# A comparison of density and mean nearest-neighbour distance in crystals of space group P4/mmm that contain silver

For this report, 9 crystals of space group P4/mmm that contain silver were studied. Their density and mean nearest-neighbour distance, as calculated with LDA in VASP, are shown in the table. The mean atomic mass in the table is not a result of the calculations. It follows directly from the formula of each crystal.

| crystal | density (g/cm³) | mean atomic mass (u) | mean nearest-neighbour distance (Å) |
|---|---|---|---|
| Al4Ni2CuAg | 6.51 | 50 | 2.522 |
| Al4Ni2AgRh | 7.05 | 55 | 2.537 |
| TaCo2Ag | 13.20 | 102 | 2.571 |
| Co2AgW | 13.63 | 102 | 2.545 |
| AgRu | 11.91 | 104 | 2.597 |
| TiAgIr2 | 15.58 | 135 | 2.709 |
| In2CuAgPt4 | 15.89 | 148 | 2.746 |
| TlAg | 12.49 | 156 | 3.016 |
| In2AgAuPt4 | 16.97 | 164 | 2.809 |

As a rough trend, the density is higher for crystals whose mean atomic mass is higher. TlAg departs from this tendency: its mean atomic mass is higher than that of Co2AgW (156 u against 102 u), yet its density is lower (12.49 g/cm³ against 13.63 g/cm³).

Each atom in TlAg occupies 20.76 Å³, while in Co2AgW it occupies 12.47 Å³. Since density is the mean atomic mass over the volume per atom, this extra space makes TlAg less dense than Co2AgW, even though its atoms are heavier. Looking at the density, the two ends of the range are In2AgAuPt4 with 16.97 g/cm³ and Al4Ni2CuAg with 6.51 g/cm³.